### Young's modulus and elastic constant C44 of crystals of three elements

Calculations with MACE-MPA-0 in MACE provide the Young's modulus and elastic constant C44 of 14 crystals of three elements, which are given in the table below.

| crystal | structure | Young's modulus (GPa) | C44 (GPa) |
|---|---|---|---|
| SnSiO4 | P-3m1 | 40.69 | 3.58 |
| SnSiO4 | P-42_1m | 317.96 | 129.29 |
| ScSn3N4 | Pm-3m | 118.71 | 36.81 |
| TaNbSi2 | R-3m | 219.80 | 159.65 |
| TiRu2Sn | Heusler | 305.32 | 126.26 |
| CaOsS3 | I4/mcm | 83.23 | 8.48 |
| Hf5CN4 | R-3m | 381.29 | 161.03 |
| Ti3AlO6 | R3 | 161.22 | 63.72 |
| MgBe4Au3 | R3 | 77.32 | 29.61 |
| PtIrMo6 | Pm-3 | 202.97 | 55.47 |
| TiCu2W | P4/mmm | 151.55 | 98.37 |
| Y2InSn5 | I4/mmm | 53.26 | 26.22 |
| Au3PdSn4 | P-3m1 | 51.31 | 21.67 |
| NaSbS2 | R-3m | 59.03 | 25.32 |

In general, a higher elastic constant C44 goes together with a higher Young's modulus. An exception is Y2InSn5. Its elastic constant C44 of 26.22 GPa exceeds the 8.48 GPa of CaOsS3, but its Young's modulus, 53.26 GPa, is lower than that of CaOsS3, 83.23 GPa. TaNbSi2 (elastic constant C44 159.65 GPa, Young's modulus 219.80 GPa) and Hf5CN4 (elastic constant C44 161.03 GPa, Young's modulus 381.29 GPa) agree closely in the first property and differ clearly in the second.